Results for crystals of space group Cmmm: band gap, volume per atom and density

This section reports calculated band gap, volume per atom and density for 13 crystals of space group Cmmm. All values were obtained with vdW-DF as implemented in SIESTA 5.4.2.

| crystal | band gap (eV) | volume per atom (Å³) | density (g/cm³) |
|---|---|---|---|
| TiSiO4 | 1.09 | 9.588 | 4.0 |
| Ti4C3O | 0.00 | 10.454 | 4.8 |
| Nb4CN3 | 0.00 | 11.363 | 7.8 |
| ZrTiO4 | 1.96 | 12.167 | 4.6 |
| ZrHf2VO8 | 0.00 | 12.455 | 7.0 |
| Hf4C3O | 0.00 | 12.788 | 12.4 |
| HfSnO4 | 1.79 | 13.164 | 7.6 |
| Ba2SrHfTi2O9 | 2.04 | 13.818 | 6.3 |
| Ba2SrTi2SnO9 | 2.22 | 13.823 | 5.8 |
| Ba2SrZrTi2O9 | 2.00 | 13.927 | 5.5 |
| Ta2O5 | 2.10 | 14.378 | 7.3 |
| Ta2S5 | 0.00 | 25.806 | 4.8 |
| Ta2Se5 | 0.00 | 30.539 | 5.9 |

No clear relation between the volume per atom and the band gap can be seen in this table. For the 3 crystals that contain strontium, the band gap averages 2.09 eV. The corresponding figure for the other crystals is 0.69 eV.